**Electron affinity, band gap and ionisation energy of films that contain germanium, calculated values**

For 14 films that contain germanium, we calculated the electron affinity, band gap and ionisation energy with HSE06@PBE, using GPAW. The results are given below. Structural relaxation had been carried out with PBEsol before the present calculations.

```
crystal        crystal structure             film  electron affinity (eV)  band gap (eV)  ionisation energy (eV)
Ge3Te2S(010)                  Cm            8.1 Å                     3.8          1.136                     5.0
Si3GeSn2(010)               Imm2  8.3 Å, H-capped                     3.4          1.317                     4.7
Ge2TeS(11-20)                R3m            4.0 Å                     3.7          1.454                     5.2
CdGeP2(110)                I-42d           10.1 Å                     4.2          1.560                     5.8
SiGe(0001)              P6_3/mmc  6.4 Å, H-capped                     3.0          2.111                     5.1
Si2Ge(11-20)               P-3m1  5.8 Å, H-capped                     3.0          2.114                     5.2
GeSnO4(100)                 Cmmm            6.5 Å                     6.9          2.690                     9.5
Si3Ge(11-20)                 R3m  3.9 Å, H-capped                     2.6          2.847                     5.5
ZnGeN2(010)               P2_1/c           12.7 Å                     3.9          2.911                     6.8
SiGeN2O(010)                  Cc            5.6 Å                     3.8          3.425                     7.2
GeSiC2(11-20)                R3m  6.3 Å, H-capped                     2.0          3.498                     5.5
Zn2GeO4(110)               I-42d           12.6 Å                     5.2          3.823                     9.0
GeTe2O6(010)              P2_1/c           13.7 Å                     3.8          4.003                     7.9
SiGeO4(010)               Pmn2_1            8.7 Å                     4.7          5.086                     9.8
```

The largest electron affinity in the set belongs to GeSnO4(100), at 6.9 eV, while GeSiC2(11-20) has the smallest electron affinity, at 2.0 eV. A larger electron affinity is, in most cases, accompanied by a higher ionisation energy.

Ge3Te2S(010) departs from this trend. Its electron affinity is larger than that of Si3Ge(11-20) (3.8 eV against 2.6 eV), yet its ionisation energy is lower (5.0 eV against 5.5 eV). Averaged over the 5 crystals that contain oxygen, the electron affinity is 4.9 eV, against 3.3 eV for the other crystals.